The table lists density of states near the Fermi level, surface energy and work function for 11 films with (110) faces that contain silver, calculated with PBEsol in the unnamed code.

\begin{tabular}{lrrrrr}
\hline
crystal & crystal structure & film & DOS within 0.2 eV of the Fermi level (states/eV per atom) & surface energy (J/m²) & work function (eV) \\
\hline
Ag8Au(110) & I4/mmm & 18.2 Å & 0.261 & 1.15 & 4.43 \\
Al2CuAg(110) & Pmmm & 10.2 Å & 0.374 & 1.09 & 4.48 \\
In4CuAg(110) & Cmme & 9.4 Å & 0.420 & 0.65 & 4.13 \\
SrZn2Ag(110) & P4/mmm & 7.3 Å & 0.567 & 0.48 & 3.13 \\
Ag4TeSe5(110) & I4/m & 6.2 Å & 0.595 & 0.51 & 5.18 \\
Al2CoAg(110) & P4/mmm & 4.0 Å & 0.681 & 1.69 & 4.60 \\
TiAlAg2(110) & P4/mmm & 4.2 Å & 0.834 & 1.36 & 4.30 \\
AlCoAg(110) & I4mm & 6.1 Å & 0.930 & 1.75 & 4.70 \\
LaAg2(110) & Imma & 6.0 Å & 0.961 & 1.11 & 3.37 \\
Ti4Al5Ag(110) & P4/mmm & 6.0 Å & 1.051 & 1.75 & 4.17 \\
Zr4AgAu(110) & P4/mmm & 4.6 Å & 1.375 & 1.75 & 4.03 \\
\hline
\end{tabular}

Averaged over the 5 crystals that contain aluminium, surface energy is 1.53 J/m². Over the remaining crystals it is 0.94 J/m². A higher density of states near the Fermi level generally goes with a higher surface energy, though not in every case. An exception: Ag4TeSe5(110) has a higher density of states near the Fermi level than Ag8Au(110) (0.595 states/eV per atom, 0.261 states/eV per atom), while its surface energy of 0.51 J/m² is lower than the 1.15 J/m² of Ag8Au(110).